## Volume per atom and maximum zone-centre phonon frequency without LO shift across a set of crystals that contain rubidium

For 15 crystals that contain rubidium, the table gives the volume per atom and maximum zone-centre phonon frequency without LO shift obtained from PET-OMat-S calculations in UPET. The column of mean atomic mass needs no calculation, since it follows from the formula.

```
crystal	structure	volume per atom (Å³)	mean atomic mass (u)	max. phonon at Γ, no LO shift (cm⁻¹)
RbB2C6	Amm2	14.96	19.91	1335.33
Rb3NaH4	Pmmm	24.34	35.43	792.06
RbZr2FeO6	Amm2	14.67	41.98	774.97
RbKLiInCl6	F-43m	27.12	45.90	278.82
RbV2BiO6	I-42m	12.16	49.23	748.89
RbLaCl4	R-3m	32.60	61.03	232.37
RbYBr2Cl2	R3m	33.11	67.51	236.02
RbLaS2	R-3m	31.12	72.12	234.06
RbKDy2S4	C2/m	26.97	72.23	266.68
Rb3NbSe4	I-42m	46.94	83.15	303.54
Rb2Sr2I3Cl3	Pmmm	45.51	83.32	239.55
CsRbICl	P4mm	50.68	95.18	90.09
Rb2PtGe2	P-3m1	43.35	102.26	369.08
CsRbLu2Se4	C2/m	30.95	110.53	165.79
RbAu	CsCl type	36.95	141.22	60.46
```

In general, a higher mean atomic mass goes with a lower maximum zone-centre phonon frequency without LO shift in this table. An exception is Rb2PtGe2 against RbLaCl4: Rb2PtGe2 has the higher mean atomic mass of the two (102.26 u against 61.03 u), yet its maximum zone-centre phonon frequency without LO shift of 369.08 cm⁻¹ is higher than that of RbLaCl4 (232.37 cm⁻¹). Of all entries, RbB2C6 shows the highest maximum zone-centre phonon frequency without LO shift and RbAu the lowest, with 1335.33 cm⁻¹ and 60.46 cm⁻¹ respectively.